Crystals of 5 elements, calculated formation energy, minimum direct gap and density

The table below lists the formation energy, minimum direct gap and density of 7 crystals of 5 elements, as calculated with PBEsol in VASP.

\begin{tabular}{lrrrr}
\hline
crystal & structure & formation energy (eV/atom) & minimum direct gap (eV) & density (g/cm³) \\
\hline
ZnBeCd4Te4Se2 & P3m1 & -0.38 & 0.26 & 5.7 \\
Ba4HfSnPb2O12 & P4/mmm & -2.34 & 0.51 & 8.1 \\
Ca3Li3SbAsP & P-6 & -1.01 & 0.95 & 3.2 \\
LaScCu2Te2O2 & P4mm & -1.79 & 1.04 & 6.9 \\
KCdHCO3 & P-6m2 & -1.25 & 1.27 & 3.8 \\
Ba4Zr2HfSnO12 & P4/mmm & -3.16 & 3.32 & 7.0 \\
Hf4Ti2SiGeO16 & P-4m2 & -3.16 & 3.85 & 7.0 \\
\hline
\end{tabular}

For most entries, a higher formation energy is accompanied by a lower density. Ba4HfSnPb2O12 and Ba4Zr2HfSnO12 run against this tendency. Although Ba4HfSnPb2O12 has the higher formation energy (-2.34 eV/atom, compared with -3.16 eV/atom for Ba4Zr2HfSnO12), its density of 8.1 g/cm³ is higher than the 7.0 g/cm³ of Ba4Zr2HfSnO12. The highest density in the table is found for Ba4HfSnPb2O12 (8.1 g/cm³), the lowest for Ca3Li3SbAsP (3.2 g/cm³). The calculations do not establish that every crystal listed can be made. Some are hypothetical and exist only on paper.